The table lists the ionisation energy, minimum direct gap and electron affinity of 7 films with (11-20) faces, which we calculate with r2SCAN+D4 in the unnamed code. A relaxation with PBE provides the crystal structures for these calculations.

```
crystal          crystal structure    film  ionisation energy (eV)  minimum direct gap (eV)  electron affinity (eV)
CdHgTeS(11-20)                P3m1   8.9 Å                   5.782                     1.34                   4.447
MgHgTeSe(11-20)                R3m  13.5 Å                   5.507                     1.33                   4.178
Ga5As2P3(11-20)                R3m   7.9 Å                   5.451                     1.93                   3.995
Al2PN(11-20)                  P3m1   8.7 Å                   5.266                     1.52                   3.747
GaInAs2(11-20)                P3m1  10.5 Å                   5.231                     1.13                   4.101
Mg3ZnO4(11-20)                R-3m   6.0 Å                   5.020                     1.94                   3.075
InCuO2(11-20)             P6_3/mmc   8.4 Å                   4.632                     0.40                   4.232
```

As a tendency, the table pairs a larger electron affinity with a smaller minimum direct gap. CdHgTeS(11-20) and GaInAs2(11-20) go against this tendency: CdHgTeS(11-20) has the larger electron affinity (4.447 eV against 4.101 eV), yet its minimum direct gap is larger, 1.34 eV against 1.13 eV.